The table lists effective electron mass, Debye temperature, estimated Vickers hardness and volume per atom for 7 crystals of space group Cm, calculated at the PBEsol level with the unnamed plane-wave code.

| crystal | electron mass (mₑ) | elastic Debye temperature (K) | estimated Vickers hardness (GPa) | volume per atom (Å³) |
|---|---|---|---|---|
| Al3In3SbAs4P | 0.069 | 289.45 | 4.7 | 25.8 |
| AlIn2As2P | 0.050 | 294.48 | 4.9 | 25.3 |
| AlGaInAs3 | 0.039 | 306.15 | 5.4 | 24.4 |
| Al3Ga2InAs2P4 | 0.193 | 392.84 | 6.4 | 21.9 |
| Ga6SbAsP4 | 0.087 | 372.68 | 7.0 | 21.7 |
| AlGa5As3P3 | 0.103 | 384.71 | 7.1 | 21.4 |
| Ga3InN4 | 0.115 | 529.74 | 13.1 | 12.3 |

The Debye temperature ranges from 289.45 K for Al3In3SbAs4P to 529.74 K for Ga3InN4. A higher estimated Vickers hardness generally goes with a higher Debye temperature across these crystals. Compare Ga6SbAsP4 with Al3Ga2InAs2P4: the estimated Vickers hardness is 7.0 GPa against 6.4 GPa, while the Debye temperature is 372.68 K against 392.84 K, so the Debye temperature of Ga6SbAsP4 is lower despite its higher estimated Vickers hardness.